# Calculated distance to the site's neighbours and maximum gap near the Fermi level of point defects in crystals that contain germanium

This table holds 19 point defects in crystals that contain germanium. The distance to the site's neighbours and maximum gap near the Fermi level shown for each were calculated with PBE in VASP.

```
crystal      crystal structure                      defect  mean distance to neighbours (Å)  max. gap near the Fermi level (eV)
Si5Ge2Sn                   R3m  Sb-doped, cell of 32 atoms                            2.603                               0.201
GeSnO4                    Cmmm   H-doped, cell of 24 atoms                            2.073                               1.212
Si5Ge2                    Imma                     12.5% C                            2.062                               0.458
HfGeSn2O8                 Cmm2  Sb-doped, cell of 24 atoms                            2.114                               0.914
SiGe               zinc blende   C-doped, cell of 32 atoms                            2.099                               0.264
RbKAl2Ge2O8                 P3                     12.5% H                            1.975                               2.035
Ge3N4                    I-43d  Sb-doped, cell of 28 atoms                            2.087                               0.800
SiGeSnN4                    Pm  Bi-doped, cell of 28 atoms                            2.181                               0.531
Si3Ge2                      Cm  Sb-doped, cell of 30 atoms                            2.627                               0.517
HfGeO4                  I4_1/a  In-doped, cell of 24 atoms                            2.052                               3.737
Zr3Ge3N8                    R3   C-doped, cell of 28 atoms                            2.046                               0.694
Si3GeO8                     C2                     12.5% N                            1.781                               3.189
SiGeO4                  C222_1   N-doped, cell of 24 atoms                            1.780                               2.626
Hf3Ge3N8                   P-6  Bi-doped, cell of 28 atoms                            2.202                               0.262
Mg2TiGeO6                   R3  Ga-doped, cell of 40 atoms                            2.030                               3.190
SiGe3O8                   Cmmm  Sb-doped, cell of 48 atoms                            2.006                               1.212
SiGeSn2O8                 Cmmm  Ga-doped, cell of 24 atoms                            2.008                               1.462
Si3Ge3N8                    Cc  Sb-doped, cell of 28 atoms                            2.058                               1.229
Si13Ge                     R3m                    2.56% Sb                            2.597                               0.471
```

No crystal in the table has a distance to the site's neighbours above that of Sb-doped Si3Ge2 (2.627 Å) or below that of N-doped SiGeO4 (1.780 Å). A larger maximum gap near the Fermi level tends to come with a smaller distance to the site's neighbours here, although the pattern is not strict. There are exceptions, such as Sb-doped HfGeSn2O8 and Si5Ge2 with 12.5% C: Sb-doped HfGeSn2O8 has the larger maximum gap near the Fermi level (0.914 eV against 0.458 eV), yet its distance to the site's neighbours is larger (2.114 Å against 2.062 Å).